The table lists formation energy and product of resistivity and mean free path for 13 crystals of space group I4mm, calculated with PBEsol in the unnamed code.

| crystal | formation energy (eV/atom) | resistivity × mean free path (×10⁻¹⁶ Ω m²) |
|---|---|---|
| ScIrSi3 | -0.6843 | 19.4 |
| NbMo2CN2 | -0.4516 | 9.4 |
| CaZn3Ga | -0.2961 | 9.9 |
| TiTaMo | -0.0792 | 6.3 |
| NiCuSn | -0.0537 | 9.3 |
| LaGa3Rh | -0.7145 | 11.5 |
| SrNiGe3 | -0.5306 | 15.6 |
| SrZn3Ga | -0.2919 | 11.5 |
| BaAl2AuGe | -0.5969 | 23.0 |
| TaWGe | 0.0068 | 8.3 |
| BaZn3Ga | -0.2551 | 13.7 |
| CdIrSi3 | -0.1744 | 12.0 |
| TaWMo | -0.1493 | 9.3 |

Crystals with a higher formation energy mostly have a smaller product of resistivity and mean free path. An exception appears with CdIrSi3 (formation energy -0.1744 eV/atom, product of resistivity and mean free path 12.0 ×10⁻¹⁶ Ω m²) and NbMo2CN2 (formation energy -0.4516 eV/atom, product of resistivity and mean free path 9.4 ×10⁻¹⁶ Ω m²): the crystal with the higher formation energy, CdIrSi3, has the larger product of resistivity and mean free path. We find a further exception in SrNiGe3 and LaGa3Rh. Here SrNiGe3 has the higher formation energy, -0.5306 eV/atom versus -0.7145 eV/atom, while its product of resistivity and mean free path of 15.6 ×10⁻¹⁶ Ω m² is larger than the value of 11.5 ×10⁻¹⁶ Ω m² for LaGa3Rh.